# Table of substitution energy and maximum atomic spin moment for point defects in crystals that contain gallium

The following table gives the substitution energy and maximum atomic spin moment of 10 point defects in crystals that contain gallium. The values are results of PBE calculations carried out in CP2K 2026.2.

```
crystal	crystal structure	defect	substitution energy (eV)	max. spin moment of an atom (μB)
Ga2NiS4	–	In-doped, sheet, cell of 28 atoms	0.594	1.244
GaF3	R-3c	Fe-doped, cell of 32 atoms	1.416	4.353
GaSe	–	As-doped, sheet, cell of 36 atoms	1.677	0.401
LiGaS2	I-42d	As-doped, cell of 32 atoms	2.356	0.826
Ga2O3	C2/m	N-doped, cell of 30 atoms	4.018	0.945
AlGa3O6	Cm	Pb-doped, cell of 30 atoms	4.144	0.486
InGaZnO4	R3m	N-doped, cell of 28 atoms	4.793	0.634
GaPO4	I-4	Ge-doped, cell of 30 atoms	5.219	0.228
Al3GaO6	R3	Hg-doped, cell of 40 atoms	6.512	0.130
GaAlN2	C222	Pb-doped, −0.5% biaxial strain in the (110) plane, cell of 32 atoms	6.576	0.292
```

Fe-doped GaF3 shows the largest maximum atomic spin moment in the table (4.353 μB), Hg-doped Al3GaO6 the smallest (0.130 μB). On the whole, the substitution energy is lower where the maximum atomic spin moment is larger. N-doped Ga2O3 and As-doped GaSe do not fit the pattern. With 0.945 μB, N-doped Ga2O3 has a larger maximum atomic spin moment than As-doped GaSe with 0.401 μB, yet the substitution energy of N-doped Ga2O3 (4.018 eV) is higher than that of As-doped GaSe (1.677 eV). Defect energies are for neutral defects, with atoms exchanged with the pure elements.